Crystals that contain manganese: density and degree of spin polarisation near the Fermi level

Listed below are 9 crystals that contain manganese together with their density and degree of spin polarisation near the Fermi level, each obtained from an rVV10 calculation in the unnamed plane-wave code.

```
crystal             density (g/cm³)  degree of spin polarisation (%)
MnFePBr (Pmm2)                 4.95                            43.71
MnGeTe3 (R-3)                  5.95                            53.34
MnGa2S4 (P-3m1)                3.60                            43.54
MnAu (CsCl type)              12.42                            46.78
Mn2SbPSe6 (R3)                 5.04                            84.74
TaMnTe2Se2 (P-6m2)             7.35                            16.46
Mn3Sn (P6_3/mmc)               8.40                             5.37
MnS2 (R-3m)                    3.31                            19.54
MnPSe3 (C2/m)                  4.47                            31.36
```

The degree of spin polarisation near the Fermi level ranges from 5.37 % for Mn3Sn up to 84.74 % for Mn2SbPSe6. Within this set, knowing the degree of spin polarisation near the Fermi level of a crystal says little about its density. Averaged over the 3 crystals that contain phosphorus, the degree of spin polarisation near the Fermi level is 53.27 %. For the remaining crystals the average is 30.84 %.